All values in the table were calculated with PBE+D3(BJ) using CP2K 2026.2. They cover the density and Poisson's ratio of 8 crystals of three elements.

| crystal | structure | density (g/cm³) | Poisson's ratio |
|---|---|---|---|
| Mg4ZnSe5 | I4/m | 4.6 | 0.2099 |
| Ga3AsP2 | Imm2 | 4.5 | 0.2366 |
| MgSnO3 | R-3 | 5.4 | 0.2672 |
| GeSn2Se6 | C2/m | 5.9 | 0.2761 |
| BaCdO2 | P4/mmm | 6.5 | 0.2894 |
| Au2ICl | Amm2 | 8.6 | 0.3349 |
| LaInTe3 | P3m1 | 5.6 | 0.3462 |
| LaZnCu | Imm2 | 7.2 | 0.3799 |

Where the density is higher, the Poisson's ratio is usually higher too. Compare BaCdO2 and LaInTe3: density 6.5 g/cm³ and 5.6 g/cm³, Poisson's ratio 0.2894 and 0.3462. Despite the higher density, BaCdO2 has the lower Poisson's ratio. LaZnCu marks the upper end of the Poisson's ratio range with 0.3799, and Mg4ZnSe5 the lower end with 0.2099.